### A computational survey of defect formation energy and maximum shift of a host atom in lithium interstitials

Here I report calculated defect formation energy and maximum shift of a host atom for 8 lithium interstitials. All values come from SevenNet-l3i5 calculations carried out in SevenNet 0.13.0.

```
crystal	crystal structure	defect	defect formation energy (eV)	max. shift of a host atom (Å)
KBe2BO3F2	R32	Li interstitial, cell of 37 atoms	-0.554	0.7
Ba2LaTaO6	R-3	Li interstitial, cell of 31 atoms	1.070	0.6
In2O3	Pbcn	Li interstitial, cell of 41 atoms	0.137	0.4
BaS2	C2/c	Li interstitial, cell of 25 atoms	-0.575	0.4
TiZnO3	R-3	Li interstitial, cell of 41 atoms	-0.746	0.3
PbS	rock salt	Li interstitial, cell of 33 atoms	-0.826	0.3
Si3N4	I-43d	Li interstitial, cell of 29 atoms	2.558	0.2
Si3Ge2	R3m	Li interstitial, cell of 41 atoms	-0.108	0.1
```

- I find the largest maximum shift of a host atom for the Li interstitial in KBe2BO3F2 and the smallest for the Li interstitial in Si3Ge2, at 0.7 Å and 0.1 Å respectively.
- Sorting the crystals by defect formation energy reveals no clear pattern in the maximum shift of a host atom.
- I find a mean maximum shift of a host atom of 0.5 Å for the 4 crystals that contain oxygen, and of 0.2 Å for all others.

Defect energies are given for neutral defects, with atoms exchanged with the pure elements.